Comparing maximum zone-centre phonon frequency without LO shift and mean nearest-neighbour distance in crystals of space group R-3m

What the table holds is the maximum zone-centre phonon frequency without LO shift and mean nearest-neighbour distance of 13 crystals of space group R-3m, and every value comes from a PET-MAD-S 1.6+D3(BJ) calculation run in UPET.

| crystal | max. phonon at Γ, no LO shift (cm⁻¹) | mean nearest-neighbour distance (Å) |
|---|---|---|
| LiLaBr4 | 172.97 | 2.996 |
| K4CdAs2 | 262.25 | 2.973 |
| Bi2S3 | 273.47 | 2.773 |
| La2SeCl2F2 | 308.20 | 2.692 |
| LuTlO2 | 491.61 | 2.401 |
| AgBiF4 | 424.05 | 2.345 |
| BaZnCl2F2 | 441.79 | 2.296 |
| NaScO2 | 540.35 | 2.190 |
| NaAsF4 | 439.60 | 2.153 |
| Sc2Al2GaN5 | 757.50 | 2.104 |
| CoAgO2 | 571.87 | 2.064 |
| NaCoO2 | 583.24 | 2.019 |
| Al4C3 | 883.51 | 1.958 |

Most of the time, the crystal with the higher maximum zone-centre phonon frequency without LO shift is the one with the smaller mean nearest-neighbour distance. Take LuTlO2 and NaAsF4, though. The maximum zone-centre phonon frequency without LO shift of LuTlO2 is higher, 491.61 cm⁻¹ to 439.60 cm⁻¹, but its mean nearest-neighbour distance, at 2.401 Å, is larger than the 2.153 Å of NaAsF4. If we look down the maximum zone-centre phonon frequency without LO shift column, Al4C3 has the highest maximum zone-centre phonon frequency without LO shift, 883.51 cm⁻¹, while LiLaBr4 has the lowest maximum zone-centre phonon frequency without LO shift, 172.97 cm⁻¹.